# Table of shear modulus, Debye temperature and mean nearest-neighbour distance for crystals that contain scandium

This table collects calculated shear modulus, Debye temperature and mean nearest-neighbour distance for 10 crystals that contain scandium. The method throughout is LDA, and the program is VASP 6.6.1. Calculations of this kind do not show whether all of these crystals can be made. Some of them exist only on paper.

\begin{tabular}{lrrrr}
\hline
crystal & structure & shear modulus (GPa) & elastic Debye temperature (K) & mean nearest-neighbour distance (Å) \\
\hline
ScSe & rock salt & 49 & 373.65 & 2.68 \\
ScInCu2O4 & P2/m & 40 & 381.10 & 1.88 \\
ScNiSb & half-Heusler & 77 & 418.38 & 2.59 \\
ScAlBi2O6 & R3 & 68 & 420.93 & 2.00 \\
ScTaO4 & I-4m2 & 56 & 430.46 & 1.98 \\
Sc2AsP & P4/mmm & 64 & 477.81 & 2.64 \\
Sc2ZnO4 & spinel & 80 & 618.60 & 2.02 \\
YSc2InN4 & Pmm2 & 131 & 670.21 & 2.24 \\
YScN2 & Pmmn & 146 & 737.17 & 2.27 \\
ScTiN2 & P4/mmm & 200 & 961.84 & 2.15 \\
\hline
\end{tabular}

The shear modulus does not follow the mean nearest-neighbour distance in any clear way across the crystals listed. The mean nearest-neighbour distance ranges from 1.88 Å for ScInCu2O4 to 2.68 Å for ScSe.